## The density and volume per atom of crystals that contain selenium

This table holds calculated values of the density and volume per atom for 11 crystals that contain selenium, obtained with PBE in VASP 6.6.1. Unlike the other values, the mean atomic mass follows from the formula and requires no calculation.

| crystal | mean atomic mass (u) | density (g/cm³) | volume per atom (Å³) |
|---|---|---|---|
| BiSb2Se (P6/mmm) | 132.9 | 7.62 | 28.9 |
| PbSe2 (P4/mmm) | 121.7 | 6.24 | 32.4 |
| SrSnSe3 (cubic perovskite) | 88.6 | 4.86 | 30.3 |
| Zr3PdSe4 (P4/mmm) | 87.0 | 7.57 | 19.1 |
| SnSe4 (P-6m2) | 86.9 | 3.57 | 40.5 |
| Nb2PdSe5 (P4/mmm) | 85.9 | 7.70 | 18.5 |
| Zr2SeS2 (P-3m1) | 65.1 | 5.09 | 21.2 |
| Ti3Se (C2/m) | 55.6 | 3.65 | 25.3 |
| ZnBe2Se3 (P6_3mc) | 53.4 | 4.56 | 19.4 |
| Al6SiSe3 (Pm-3m) | 42.7 | 3.14 | 22.6 |
| Mg7Se (I422) | 31.1 | 2.29 | 22.6 |

Where the density is higher, the mean atomic mass is mostly higher too. An exception is Nb2PdSe5: its density of 7.70 g/cm³ is higher than that of PbSe2 (6.24 g/cm³), while its mean atomic mass of 85.9 u is lower than that of PbSe2 (121.7 u). Heavier atoms alone would make PbSe2 denser than Nb2PdSe5. The larger room they take up, 32.4 Å³ per atom compared with 18.5 Å³, reverses this and makes PbSe2 the less dense of the two. The density ranges from 2.29 g/cm³ for Mg7Se to 7.70 g/cm³ for Nb2PdSe5.